The density and band gap shown here for 12 crystals that contain selenium are calculated values. VASP was used, with rSCAN as the method. The mean atomic mass column is obtained from the formula alone, not from the calculations.

```
crystal   structure  mean atomic mass (u)  density (g/cm³)  band gap (eV)
MgSe       wurtzite                  51.6            3.280            3.3
SrAl2Se4       Cccm                  65.4            4.012            3.6
ZnSe       wurtzite                  72.2            5.268            1.9
InAgSe2       I-42d                  95.2            5.641            0.4
ZnCdTeSe       P3m1                  96.1            5.542            0.3
Cd4HgSe5      I-4m2                 104.5            5.976            0.6
MgHgTeSe        R3m                 107.9            5.778            0.6
IrSe2        rutile                 116.7            9.305            0.0
CdPb3Se4       C2/m                 131.2            7.879            1.1
Pb2SeS         C2/m                 131.4            7.851            0.6
PdBiSe        P2_13                 131.5            9.550            0.0
PtBiSe        P2_13                 161.0           11.638            0.0
```

When the crystals are compared by band gap, those with the larger values are mostly found to have a lower density. An exception is found for CdPb3Se4 and ZnCdTeSe: the band gap of CdPb3Se4 is larger (1.1 eV against 0.3 eV), yet its density is higher (7.879 g/cm³ against 5.542 g/cm³).